Set: 8 crystals that contain nitrogen. Quantities: minimum direct gaps. Source: HSEsol calculations in the unnamed plane-wave code. The input structures had been relaxed with PBEsol first. Mean atomic mass comes from the formula, not from the calculations.

```
crystal     structure  minimum direct gap (eV)  mean atomic mass (u)
ScAl3Ga2N6         Cm                    4.444                  29.1
Al2InN3         P-3m1                    4.217                  35.1
AlGa2BN4           Cm                    4.098                  29.2
Ga2InBN4           Cm                    2.251                  40.1
ScGa2InN4        P3m1                    2.199                  44.4
Ag5S4NCl2        Amm2                    1.801                  62.7
Sn3N4          P6_3/m                    1.296                  58.9
Al8As4P3N         R3m                    0.343                  38.9
```

In most cases, where the mean atomic mass is higher, the minimum direct gap is smaller. Not all pairs follow the trend. ScGa2InN4 has a higher mean atomic mass than Al8As4P3N (44.4 u vs. 38.9 u). Its minimum direct gap is larger, though: 2.199 eV vs. 0.343 eV. The minimum direct gap spans from 0.343 eV for Al8As4P3N to 4.444 eV for ScAl3Ga2N6.

Whether each crystal can be made is not known from these calculations. Some are paper structures only.